### Crystals of space group P2 that contain chlorine compared by minimum direct gap, lattice parameter b and lattice parameter c

What follows is a table of 7 crystals of space group P2 that contain chlorine, each given with its minimum direct gap, lattice parameter b and lattice parameter c. None of these figures was measured: they come from calculations with PBE+D3(BJ), carried out in GPAW 26.7.0.

| crystal | minimum direct gap (eV) | b (Å) | c (Å) |
|---|---|---|---|
| TaAlCl8 | 2.7 | 8.09 | 6.034 |
| TaGaCl8 | 2.7 | 8.04 | 6.033 |
| TaInCl8 | 2.6 | 7.79 | 6.071 |
| HfSnCl8 | 2.4 | 7.34 | 6.321 |
| TaAsCl8 | 2.3 | 7.32 | 6.335 |
| HfTiCl8 | 2.4 | 7.29 | 6.206 |
| ScTaCl8 | 2.1 | 7.25 | 6.187 |

The lattice parameter b ranges from 7.25 Å for ScTaCl8 to 8.09 Å for TaAlCl8. A larger minimum direct gap usually goes along with a larger lattice parameter b, although the pattern is not strict. The tendency does not hold everywhere. For HfTiCl8, the minimum direct gap is 2.4 eV, above the 2.3 eV of TaAsCl8, but the lattice parameter b of HfTiCl8, 7.29 Å, is smaller than that of TaAsCl8, 7.32 Å. The sequence TaAlCl8 8.09 Å, TaGaCl8 8.04 Å, TaInCl8 7.79 Å exchanges one element for the next one down its group, and the lattice parameter b decreases steadily along the way.